r2SCAN calculations in VASP supplied the density, minimum direct gap and mean nearest-neighbour distance of the 12 crystals that contain niobium in the following table. Unlike the other quantities, the mean atomic mass requires no calculation beyond the formula.

| crystal | structure | mean atomic mass (u) | density (g/cm³) | minimum direct gap (eV) | mean nearest-neighbour distance (Å) |
|---|---|---|---|---|---|
| K6NbSbSe8 | R3 | 67.6 | 3.445 | 1.885 | 2.77 |
| NbRhPb | half-Heusler | 134.3 | 10.947 | 1.267 | 2.71 |
| Na3NbS4 | I-43m | 36.3 | 2.660 | 2.128 | 2.52 |
| KNbS3 | R3m | 45.6 | 3.173 | 1.577 | 2.50 |
| NbCu3Se4 | P-43m | 74.9 | 5.468 | 1.965 | 2.45 |
| Na2TaNbO6 | P4/mmm | 41.6 | 5.536 | 2.386 | 2.14 |
| Sr2ScNbO6 | I4/m | 40.9 | 5.165 | 3.532 | 2.12 |
| KLiNb2O6 | C2 | 32.8 | 3.926 | 4.096 | 2.02 |
| TaNbO5 | Pm | 50.6 | 6.066 | 2.814 | 1.93 |
| Zr2NbAlO8 | I-4 | 35.9 | 5.585 | 3.621 | 1.89 |
| Ta3NbO10 | P1 | 56.8 | 7.841 | 3.558 | 1.89 |
| Rb3NbO8 | I-42m | 39.8 | 3.949 | 3.513 | 1.87 |

The largest minimum direct gap belongs to KLiNb2O6 (4.096 eV) and the smallest to NbRhPb (1.267 eV). Sorting the table by minimum direct gap shows the mean nearest-neighbour distance decreasing for the most part.

An exception is KLiNb2O6: its minimum direct gap is larger than that of Rb3NbO8 (4.096 eV against 3.513 eV), yet its mean nearest-neighbour distance is larger (2.02 Å against 1.87 Å). The 7 crystals that contain oxygen have a mean minimum direct gap of 3.360 eV, the remainder one of 1.764 eV.